Density and band gap of crystals that contain arsenic

For 12 crystals that contain arsenic we calculated the density and band gap with r2SCAN in VASP, and the table collects those values. Some of these crystals exist only on paper, and calculations like these cannot tell us which of them can be made.

```
crystal        structure  density (g/cm³)  band gap (eV)
GaInSbAs              Pm            5.500            0.0
Cd4Si3GeAs4P4         P1            4.676            1.3
AlIn3As2P2          Pmm2            4.738            1.0
Nb2GeAs         P6_3/mmc            7.651            0.0
AlGa4As5              Cm            4.960            1.2
Ag6SbAsO8            P23            6.731            0.0
AlBSbAs               Pm            4.662            0.0
Ce2GaSb4As          I4mm            7.652            0.0
NaMg4As2P         P4/mmm            2.658            1.2
Nb2AsP                P1            7.234            0.0
In5As2P3              C2            5.065            0.6
GaIn3SbAs3          Pmm2            5.520            0.0
```

Now compare band gap with density: crystals with a larger band gap mostly have a lower density. Not every crystal fits, though. In5As2P3 has a band gap of 0.6 eV against 0.0 eV for AlBSbAs, but its density, at 5.065 g/cm³, is higher than the 4.662 g/cm³ of AlBSbAs.